Table of electron affinity, band gap and ionisation energy: films that contain oxygen

For 9 films that contain oxygen, VASP 6.6.1 calculations at the HSEsol level give the electron affinity, band gap and ionisation energy shown below. Before these calculations, each structure was relaxed with PBE.

| crystal | crystal structure | film | electron affinity (eV) | band gap (eV) | ionisation energy (eV) |
|---|---|---|---|---|---|
| NaAgO(110) | half-Heusler | 6.0 Å | 3.2 | 1.38 | 4.5 |
| CeO2(111) | fluorite | 9.5 Å | 3.9 | 3.39 | 7.3 |
| CdPdO2(110) | Pmna | 3.5 Å | 4.6 | 1.91 | 6.5 |
| HfTiO4(010) | P2_1/m | 5.5 Å | 3.2 | 5.27 | 8.5 |
| Bi2SeO2(101) | I4/mmm | 3.7 Å | 3.4 | 2.36 | 5.7 |
| SiO2(001) | P4_12_12 | 7.1 Å | 4.2 | 5.23 | 9.4 |
| ZrTiO4(001) | P2/c | 5.2 Å | 2.7 | 4.66 | 7.4 |
| TiO2(001) | P4_2/mnm | 5.9 Å | 3.8 | 4.21 | 8.0 |
| GeO2(0001) | P3_121 | 5.8 Å | 6.0 | 3.43 | 9.4 |

Crystals with a higher ionisation energy mostly have a larger band gap as well. GeO2(0001) and ZrTiO4(001) break the pattern. The ionisation energy of GeO2(0001) is higher (9.4 eV against 7.4 eV), but its band gap is smaller (3.43 eV against 4.66 eV). Of all entries, HfTiO4(010) has the largest band gap (5.27 eV) and NaAgO(110) the smallest (1.38 eV). For the 3 crystals that contain titanium, the mean band gap comes to 4.71 eV. The remaining crystals give 2.95 eV.